Crystals that contain aluminium compared by minimum direct gaps

For 14 crystals that contain aluminium, the minimum direct gaps were calculated with mBJ in VASP. The results are listed in the table below. Structural relaxation preceded the calculations and was done with PBEsol. The mean atomic mass is obtained from the formula alone and is not an outcome of the calculations.

```
crystal     structure  mean atomic mass (u)  minimum direct gap (eV)
AlH3             Pnnm                     8                    5.306
Al3Si6N11        P4bm                    20                    2.650
Al2O3            C2/m                    20                    6.687
GaAl3N4            Pm                    26                    4.655
ScAl2GaO6        Imm2                    26                    4.588
GaAlN2         Pmn2_1                    31                    4.027
Al2GaInO6          R3                    33                    5.218
Al2Ga2InN5        R3m                    38                    1.898
Al3InP4         P-43m                    40                    2.469
Sc2AlIn2N5       Imm2                    42                    2.456
SrAlInO4          R3m                    42                    4.162
InAlN2         Pmn2_1                    42                    2.044
AlGaIn2As4        R3m                    78                    0.771
Al3InSb4         Amm2                    85                    1.375
```

No crystal in the table exceeds the minimum direct gap of Al2O3, which is 6.687 eV, and none falls below that of AlGaIn2As4, which is 0.771 eV. Crystals with a higher mean atomic mass tend to have a smaller minimum direct gap. Al2GaInO6 and Al3Si6N11 run against this tendency. Although the mean atomic mass of Al2GaInO6 is higher, 33 u as against 20 u, its minimum direct gap (5.218 eV) is larger than that of Al3Si6N11 (2.650 eV). The 4 crystals that contain oxygen have a mean minimum direct gap of 5.164 eV. For the others the mean is 2.765 eV.